### Calculated surface energy and mean nearest-neighbour distance for films that contain nickel

For 11 films that contain nickel we calculated the surface energy and mean nearest-neighbour distance with MACE-MPA-0 in MACE 0.3.16, and the results are gathered in the table below.

```
crystal	crystal structure	film	surface energy (J/m²)	mean nearest-neighbour distance (Å)
LuYInNi2(010)	Amm2	7.7 Å	1.20	2.595
Ni2B(100)	I4/mcm	5.0 Å	3.06	2.002
CoNi3Si2(010)	P2_1/m	7.3 Å	2.15	2.300
Ni2AuSn(001)	Cmcm	6.4 Å	1.03	2.614
NiCu4(10-11)	R-3m	4.3 Å	1.63	2.458
NiCu(110)	P4/nmm	3.5 Å	1.82	2.423
La2NiS4(100)	I4/mmm	9.4 Å	0.34	2.528
NiSi(100)	Pnma	10.4 Å	2.04	2.290
FeCo2Ni2(100)	C2/m	7.1 Å	2.38	2.423
FeNiB2(010)	Pmn2_1	5.1 Å	2.35	1.900
LuNi2B2C(100)	I4/mmm	5.1 Å	2.08	1.832
```

The surface energy ranges from 0.34 J/m² for La2NiS4(100) up to 3.06 J/m² for Ni2B(100). Crystals with a larger mean nearest-neighbour distance mostly have a lower surface energy, although the trend is not strict. The tendency does not hold for FeCo2Ni2(100) and LuNi2B2C(100). Although the mean nearest-neighbour distance of FeCo2Ni2(100) is larger (2.423 Å against 1.832 Å), its surface energy is higher than that of LuNi2B2C(100) (2.38 J/m² against 2.08 J/m²). Taken as a group, the 3 crystals that contain boron have a mean surface energy of 2.50 J/m², the others one of 1.57 J/m².